## Mean nearest-neighbour distance and longitudinal speed of sound calculated for crystals that contain copper

Calculations with EAM, run in LAMMPS, gave the mean nearest-neighbour distance and longitudinal speed of sound of 11 crystals that contain copper, which are listed in the table. The mean atomic mass was derived from the formula of each crystal rather than calculated.

```json
[
  {"crystal": "AlCu7Ag8", "structure": "P3m1", "mean nearest-neighbour distance (Å)": 2.708, "longitudinal speed of sound (km/s)": 4.10, "mean atomic mass (u)": 83.42},
  {"crystal": "FeNiCu5Pt", "structure": "Amm2", "mean nearest-neighbour distance (Å)": 2.518, "longitudinal speed of sound (km/s)": 4.31, "mean atomic mass (u)": 78.42},
  {"crystal": "CoCuAg2", "structure": "R3m", "mean nearest-neighbour distance (Å)": 2.621, "longitudinal speed of sound (km/s)": 4.32, "mean atomic mass (u)": 84.55},
  {"crystal": "Co2NiCu4Pt", "structure": "P4mm", "mean nearest-neighbour distance (Å)": 2.519, "longitudinal speed of sound (km/s)": 4.37, "mean atomic mass (u)": 78.23},
  {"crystal": "AlCu2Ag2", "structure": "Immm", "mean nearest-neighbour distance (Å)": 2.668, "longitudinal speed of sound (km/s)": 4.49, "mean atomic mass (u)": 73.96},
  {"crystal": "CuPd3", "structure": "I4/mmm", "mean nearest-neighbour distance (Å)": 2.711, "longitudinal speed of sound (km/s)": 4.66, "mean atomic mass (u)": 95.70},
  {"crystal": "Co3NiCu5Pt", "structure": "P4mm", "mean nearest-neighbour distance (Å)": 2.522, "longitudinal speed of sound (km/s)": 4.67, "mean atomic mass (u)": 74.83},
  {"crystal": "CoCu3", "structure": "Pmm2", "mean nearest-neighbour distance (Å)": 2.526, "longitudinal speed of sound (km/s)": 4.84, "mean atomic mass (u)": 62.39},
  {"crystal": "Al3CuAg", "structure": "R3m", "mean nearest-neighbour distance (Å)": 2.756, "longitudinal speed of sound (km/s)": 5.25, "mean atomic mass (u)": 50.47},
  {"crystal": "Co2Ni3Cu2", "structure": "Cm", "mean nearest-neighbour distance (Å)": 2.486, "longitudinal speed of sound (km/s)": 5.34, "mean atomic mass (u)": 60.15},
  {"crystal": "Co2NiCu", "structure": "P2/m", "mean nearest-neighbour distance (Å)": 2.509, "longitudinal speed of sound (km/s)": 5.40, "mean atomic mass (u)": 60.03}
]
```

The longitudinal speed of sound ranged from 4.10 km/s for AlCu7Ag8 to 5.40 km/s for Co2NiCu, so these two crystals had the lowest and the highest longitudinal speed of sound in the set. On the whole, the mean atomic mass was lower where the longitudinal speed of sound was higher, although the tendency was not strict. Against this tendency, CuPd3 had a higher longitudinal speed of sound than FeNiCu5Pt (4.66 km/s against 4.31 km/s) but a mean atomic mass that was higher (95.70 u against 78.42 u). Although their longitudinal speed of sound was almost equal, at 4.66 km/s for CuPd3 and 4.67 km/s for Co3NiCu5Pt, the mean atomic mass differed clearly, with 95.70 u for CuPd3 and 74.83 u for Co3NiCu5Pt.